# Point defects in crystals that contain zinc: maximum gap near the Fermi level and distance to the site's neighbours

This section reports maximum gap near the Fermi level and distance to the site's neighbours of 8 point defects in crystals that contain zinc, computed with r2SCAN in VASP.

| crystal | crystal structure | defect | max. gap near the Fermi level (eV) | mean distance to neighbours (Å) |
|---|---|---|---|---|
| ZnO | wurtzite | 5.56% Al | 1.272 | 1.79 |
| MgZn5O6 | C222 | Al-doped, cell of 24 atoms | 1.582 | 1.80 |
| MgZn3O4 | P3m1 | Cu-doped, cell of 32 atoms | 0.529 | 1.98 |
| ZnSnO3 | R-3 | 25% Ta | 2.237 | 2.02 |
| Mg2Zn2CdO5 | Cm | 25% Y | 1.563 | 2.15 |
| Mg3Zn5S8 | Pm | Al-doped, cell of 32 atoms | 2.891 | 2.30 |
| MgZnIn4O8 | F-43m | 12.5% F | 1.665 | 2.34 |
| CaZn2P2 | P-3m1 | Se-doped, cell of 30 atoms | 1.138 | 2.67 |

The maximum gap near the Fermi level and the distance to the site's neighbours show no consistent trend with respect to each other here. In this table the maximum gap near the Fermi level is largest for Al-doped Mg3Zn5S8 and smallest for Cu-doped MgZn3O4, with values of 2.891 eV and 0.529 eV.